The table below lists the formation energy, density, density of states near the Fermi level and lattice parameter a of 14 crystals of space group P3m1 that contain phosphorus, all calculated with r2SCAN in VASP.

```
crystal    formation energy (eV/atom)  density (g/cm³)  DOS within 0.2 eV of the Fermi level (states/eV per atom)  a (Å)
Al3PN2                          -1.03              2.9                                                      0.083  3.311
RuPbAsP                          0.03              7.1                                                      0.562  3.653
Ta2ReMoP4                       -0.69             10.6                                                      0.397  3.282
Ru2Mo2P3C                       -0.21              7.9                                                      0.601  3.218
GaInSbP3                        -0.01              4.5                                                      0.149  4.369
AlIn3PN3                        -0.29              5.6                                                      0.075  3.560
Ta2WMoP4                        -0.76             10.5                                                      0.408  3.276
InB2SbP2                         0.17              4.8                                                      0.091  3.692
Ta2CrMoP4                       -0.73              9.0                                                      0.507  3.252
In2BAsP2                         0.04              4.8                                                      0.047  3.923
GaInAsP3                        -0.10              4.3                                                      0.124  4.212
Ga3BP2N2                         0.10              4.5                                                      0.069  3.405
AlIn3Sb3P                       -0.23              5.1                                                      0.033  4.441
In2SbP                          -0.24              5.3                                                      0.035  4.387
```

As for the lattice parameter a, the two ends of the range are marked by AlIn3Sb3P with 4.441 Å and by Ru2Mo2P3C with 3.218 Å. There is a general tendency in the table for the lattice parameter a to decrease as the density of states near the Fermi level increases. You can see an exception in GaInSbP3 and Ga3BP2N2: GaInSbP3 has the higher density of states near the Fermi level of the two, 0.149 states/eV per atom compared with 0.069 states/eV per atom, and still its lattice parameter a (4.369 Å) is larger than that of Ga3BP2N2 (3.405 Å).